Comparing maximum gap near the Fermi level, change in volume per atom, maximum atomic spin moment and substitution energy across point defects in crystals that contain zinc

I calculated the maximum gap near the Fermi level, change in volume per atom, maximum atomic spin moment and substitution energy of 9 point defects in crystals that contain zinc with r2SCAN+rVV10. The program used was the unnamed code. The results are collected in the table.

```
crystal,crystal structure,defect,max. gap near the Fermi level (eV),change in volume (%),max. spin moment of an atom (μB),substitution energy (eV)
ZnCN2,I-42d,"Se-doped, cell of 32 atoms",1.252,5.1,0.2,2.62
TiZnO3,R3c,"In-doped, cell of 40 atoms",3.124,1.4,0.1,1.19
ZnAlNO,Pmc2_1,"As-doped, cell of 32 atoms",0.813,5.0,0.3,7.57
ZnAl2O4,spinel,"Se-doped, cell of 56 atoms",2.708,2.1,0.4,10.83
ZnAg2I4,Pmn2_1,"Fe-doped, cell of 28 atoms",0.904,0.0,3.5,1.18
ZnTe,zinc blende,"Mn-doped, cell of 32 atoms",1.746,0.7,4.5,0.01
Cu2ZnSnS4,I-4,"Mn-doped, cell of 32 atoms",0.434,0.6,4.2,-0.26
ZnGeAs2,I-42d,"Nb-doped, cell of 40 atoms",0.597,0.7,0.6,0.80
ZnO,zinc blende,"Ag-doped, cell of 32 atoms",0.775,1.7,0.2,4.22
```

The columns for change in volume per atom and substitution energy show a trend. The substitution energy mostly increases as the change in volume per atom increases. Comparing Se-doped ZnCN2 and Se-doped ZnAl2O4 shows an exception. The change in volume per atom is larger for Se-doped ZnCN2 (5.1 %) than for Se-doped ZnAl2O4 (2.1 %). The substitution energy, however, is lower for Se-doped ZnCN2 (2.62 eV) than for Se-doped ZnAl2O4 (10.83 eV). The defect energies assume exchange of atoms with the pure elements. The defects themselves are neutral.